## The volume per atom and Fermi velocity of crystals that contain barium from calculation

For 11 crystals that contain barium I computed the volume per atom and Fermi velocity with PBEsol. The calculations were carried out in VASP, and the table summarizes the results.

```
crystal           volume per atom (Å³)  mean Fermi velocity (×10⁵ m/s)
BaMnPd2 (P4/mmm)                20.122                           4.596
BaTiPCl (R3m)                   22.899                           1.602
BaAlSi (P-6m2)                  26.869                           4.142
BaInPt (P-6m2)                  28.820                           4.486
BaHfC2 (R3m)                    21.142                           1.999
BaHfPCl (R3m)                   24.049                           3.131
BaPb (Cmcm)                     40.297                           3.813
BaCa (CsCl type)                49.487                           2.390
BaSiSb2 (P3m1)                  33.987                           3.417
BaIn (CsCl type)                36.904                           4.891
BaAlAg2 (R-3m)                  26.052                           5.765
```

The Fermi velocity ranges from 1.602 ×10⁵ m/s for BaTiPCl to 5.765 ×10⁵ m/s for BaAlAg2. Knowing the Fermi velocity of a crystal here gives no clear indication of its volume per atom.